## Formation energy, bulk modulus and Young's modulus in crystals that contain zinc

The table lists the formation energy, bulk modulus and Young's modulus of 19 crystals that contain zinc. All values were calculated with PET-OMAD-S in UPET.

| crystal | structure | formation energy (eV/atom) | bulk modulus (GPa) | Young's modulus (GPa) |
|---|---|---|---|---|
| ZnSiN2 | R-3m | -0.52 | 258.8 | 314 |
| Zn3MoN4 | P2_1 | -0.16 | 121.7 | 132 |
| MgZn2Se3 | Immm | -0.68 | 73.8 | 98 |
| SrZn2Cu3 | P6/mmm | -0.13 | 78.3 | 88 |
| CaZn2Ga2 | P4/nmm | -0.37 | 60.0 | 79 |
| Zn6Se5S | Cm | -0.70 | 63.8 | 75 |
| ZnSnSbP | Cc | -0.08 | 55.9 | 70 |
| Zn4Te2SeS | R3m | -0.53 | 55.9 | 69 |
| Zn3AlPt3Sn | Amm2 | -0.41 | 142.1 | 69 |
| Mg2ZnAg | Heusler | -0.16 | 61.5 | 65 |
| ZnIn4HgS8 | F-43m | -0.58 | 70.6 | 61 |
| Y2ZnSe4 | spinel | -1.50 | 56.8 | 58 |
| LaZnGaPt | R3m | -0.74 | 88.0 | 57 |
| ZnHgSe2 | P-4m2 | -0.42 | 55.8 | 55 |
| ZnHgSe2 | R3m | -0.41 | 54.9 | 53 |
| ZnPbTe2 | R-3m | -0.25 | 49.4 | 48 |
| ZnCd2Te3 | I-4m2 | -0.38 | 42.7 | 44 |
| Mg4Zn2Te3S3 | Cm | -0.89 | 46.9 | 42 |
| Mg2Zn2CdTe5 | I-4m2 | -0.56 | 40.1 | 41 |

ZnSiN2 has the highest Young's modulus in the table, 314 GPa. Mg2Zn2CdTe5 has the lowest Young's modulus, 41 GPa. The Young's modulus and the bulk modulus tend to rise together. A higher Young's modulus usually comes with a higher bulk modulus. An exception: CaZn2Ga2 has a higher Young's modulus than LaZnGaPt (79 GPa against 57 GPa). Its bulk modulus is lower all the same (60.0 GPa against 88.0 GPa). Likewise, the Young's modulus of MgZn2Se3, 98 GPa, is higher than that of Zn3AlPt3Sn, 69 GPa. The bulk modulus of MgZn2Se3 is lower, however: 73.8 GPa compared with 142.1 GPa.